For 14 crystals that contain magnesium I ran RPBE calculations in SIESTA. The table shows the resulting elastic constant C33 and elastic constant C44. The mean atomic mass isn't a calculated result. It follows directly from the formula.

| crystal | structure | C33 (GPa) | C44 (GPa) | mean atomic mass (u) |
|---|---|---|---|---|
| MgPb3 | P-6m2 | 45.6 | 5 | 161 |
| MgTe | wurtzite | 53.0 | 11 | 76 |
| MgHgTeSe | R3m | 56.3 | 10 | 108 |
| Mg2SeS | P-4m2 | 61.5 | 28 | 40 |
| MgSnAs2 | R3m | 61.7 | 15 | 73 |
| MgCd3 | P-6m2 | 65.1 | 11 | 90 |
| Mg2TeS | R3m | 66.5 | 13 | 52 |
| MgCd3Se2S2 | P3m1 | 74.4 | 13 | 73 |
| Mg2Zn3Cd2Se7 | R3m | 85.6 | 16 | 73 |
| MgZnSeS | R3m | 91.7 | 16 | 50 |
| Lu2Mg9Sc | P-3m1 | 93.0 | 15 | 51 |
| MgSi3 | P-6m2 | 104.4 | 20 | 27 |
| MgAlHC | P4/mmm | 235.3 | 73 | 16 |
| MgGeN2 | P3m1 | 242.9 | 51 | 31 |

As a rough trend, the entries with a higher mean atomic mass have a lower elastic constant C44. I'd point to MgSnAs2 and Mg2TeS as one exception. The mean atomic mass is 73 u for MgSnAs2 and 52 u for Mg2TeS, while the elastic constant C44 is 15 GPa for MgSnAs2 and 13 GPa for Mg2TeS, so the elastic constant C44 of MgSnAs2 is higher despite its higher mean atomic mass. Another exception is Mg2Zn3Cd2Se7: its mean atomic mass is higher than that of Lu2Mg9Sc (73 u against 51 u), yet its elastic constant C44 is higher (16 GPa against 15 GPa). MgAlHC has the highest elastic constant C44 in the table at 73 GPa, and MgPb3 has the lowest elastic constant C44 at 5 GPa. Keep in mind that these calculations say nothing about whether every crystal here can be made. Some are only hypothetical.